**Table of Poisson's ratio and minimum optical phonon frequency for crystals with the cubic perovskite structure that contain oxygen**

The table lists 8 crystals with the cubic perovskite structure that contain oxygen. For each, it gives the Poisson's ratio and minimum optical phonon frequency. The values were calculated with LDA in VASP.

| crystal | Poisson's ratio | min. optical phonon at Γ (cm⁻¹) |
|---|---|---|
| SrTiO3 | 0.242 | 51.97 |
| BaSnO3 | 0.242 | 133.03 |
| SiPbO3 | 0.253 | 149.96 |
| PbTiO3 | 0.281 | −132.53 |
| TiSnO3 | 0.293 | −185.05 |
| PbZrO3 | 0.295 | −149.57 |
| TiGeO3 | 0.307 | −244.96 |
| TiBiO3 | 0.391 | −76.82 |

Poisson's ratio and minimum optical phonon frequency tended to move in opposite directions. A higher Poisson's ratio usually came with a lower minimum optical phonon frequency. The tendency failed for TiBiO3 and TiSnO3. TiBiO3 had a higher Poisson's ratio (0.391 against 0.293). But its minimum optical phonon frequency of −76.82 cm⁻¹ was higher than the −185.05 cm⁻¹ of TiSnO3. The highest minimum optical phonon frequency belonged to SiPbO3. It came to 149.96 cm⁻¹. The lowest belonged to TiGeO3, at −244.96 cm⁻¹. Negative values in the phonon table were imaginary frequencies. They showed that the structure was not stable in this form.